We calculate the formation energy, isotopically pure lattice thermal conductivity at 300 K and mean nearest-neighbour distance of 7 crystals that contain titanium with PBEsol, running GPAW 26.7.0, and collect the results in this table. The formula alone fixes the mean atomic mass, so this column is not a calculated result.

| crystal | structure | formation energy (eV/atom) | lattice thermal conductivity at 300 K, single isotopes (W/(m K)) | mean nearest-neighbour distance (Å) | mean atomic mass (u) |
|---|---|---|---|---|---|
| TiSi2C3 | P3m1 | −0.12 | 134 | 1.91 | 23.3 |
| TiSi2C3 | I-4m2 | −0.08 | 110 | 1.92 | 23.3 |
| TiSnC2 | P-4m2 | 0.38 | 73 | 2.08 | 47.6 |
| TiPdGe | half-Heusler | −0.67 | 31 | 2.55 | 75.6 |
| TiPtGe | half-Heusler | −0.89 | 29 | 2.56 | 105.2 |
| TiGeO4 | I-4m2 | −2.39 | 22 | 1.91 | 30.7 |
| TiPtSn | half-Heusler | −0.85 | 19 | 2.66 | 120.6 |

At 134 W/(m K), the isotopically pure lattice thermal conductivity at 300 K of TiSi2C3 (P3m1) is the highest in the table. TiPtSn sits at the other end with 19 W/(m K). The isotopically pure lattice thermal conductivity at 300 K and the mean atomic mass tend to move in opposite directions: a higher isotopically pure lattice thermal conductivity at 300 K usually comes with a lower mean atomic mass.

Compare TiPdGe with TiGeO4: TiPdGe has a higher isotopically pure lattice thermal conductivity at 300 K (31 W/(m K) against 22 W/(m K)), and still its mean atomic mass is higher (75.6 u against 30.7 u). Averaged over the 3 crystals that contain carbon, the isotopically pure lattice thermal conductivity at 300 K comes to 106 W/(m K). The other crystals give a mean of 25 W/(m K).